This table gives the band gaps of 7 crystals that contain gallium. The values are results of calculations with PBE in GPAW. The structures used here come from an earlier relaxation with PBEsol. The mean atomic mass depends only on the formula. It is therefore not an outcome of the calculations.

```json
[
  {"crystal": "Ga2AuBi3 (P6/mmm)", "mean atomic mass (u)": 160.6, "band gap (eV)": 0.00},
  {"crystal": "Ga4InSb5 (I-4)", "mean atomic mass (u)": 100.3, "band gap (eV)": 0.00},
  {"crystal": "Hf2Ga3Au3 (Amm2)", "mean atomic mass (u)": 144.6, "band gap (eV)": 0.00},
  {"crystal": "Al2Ga2SbAs3 (R3m)", "mean atomic mass (u)": 67.5, "band gap (eV)": 0.40},
  {"crystal": "Sc2GaN3 (P-6m2)", "mean atomic mass (u)": 33.6, "band gap (eV)": 0.85},
  {"crystal": "AlGa2InP4 (Amm2)", "mean atomic mass (u)": 50.6, "band gap (eV)": 1.18},
  {"crystal": "YAlGaBiO6 (R3)", "mean atomic mass (u)": 49.1, "band gap (eV)": 2.96}
]
```

Consider the 3 crystals that contain aluminium. Their mean band gap is 1.51 eV. The remaining crystals average 0.21 eV. Crystals with a larger band gap tend to have a lower mean atomic mass. The rule is not strict. Compare AlGa2InP4 and Sc2GaN3. The band gap of AlGa2InP4 is larger, at 1.18 eV against 0.85 eV. Yet its mean atomic mass is higher: 50.6 u against 33.6 u.